The table lists the density, mean nearest-neighbour distance and density of states near the Fermi level of 11 crystals of three elements, calculated with LDA in VASP. Unlike the other columns, the mean atomic mass requires no calculation, only the formula.

```
crystal   structure  density (g/cm³)  mean nearest-neighbour distance (Å)  DOS within 0.2 eV of the Fermi level (states/eV per atom)  mean atomic mass (u)
ZrAlIr4       F-43m             15.4                               2.7062                                                        0.8                 147.8
Bi2TeO2      I4/mmm              9.9                               2.5319                                                        0.0                 115.5
FeCo2Ni3       P2/m              9.5                               2.4008                                                        1.1                  58.3
FePdB2         Amm2              8.7                               1.9703                                                        0.6                  46.0
Sc2AlBi3      P-6m2              7.9                               2.9401                                                        0.4                 124.0
Sc2HfFe      P4/mmm              7.6                               2.7221                                                        1.0                  81.1
CoPtSi4      P4/mmm              7.3                               2.3338                                                        0.2                  61.1
Co2NiSi2       P3m1              6.8                               2.2532                                                        0.7                  46.5
Ti4CN3         Cmmm              5.5                               2.0948                                                        0.4                  30.7
MgGa5P4         R3m              3.9                               2.3520                                                        0.3                  49.7
ZrClF      P6_3/mmc              3.7                               2.2032                                                        1.0                  48.6
```

A larger mean nearest-neighbour distance generally goes with a higher mean atomic mass. FeCo2Ni3 and CoPtSi4 depart from this. FeCo2Ni3 has the larger mean nearest-neighbour distance (2.4008 Å against 2.3338 Å), yet its mean atomic mass is lower (58.3 u against 61.1 u). No crystal in the table exceeds the mean nearest-neighbour distance of Sc2AlBi3, which is 2.9401 Å. None falls below that of FePdB2, which is 1.9703 Å.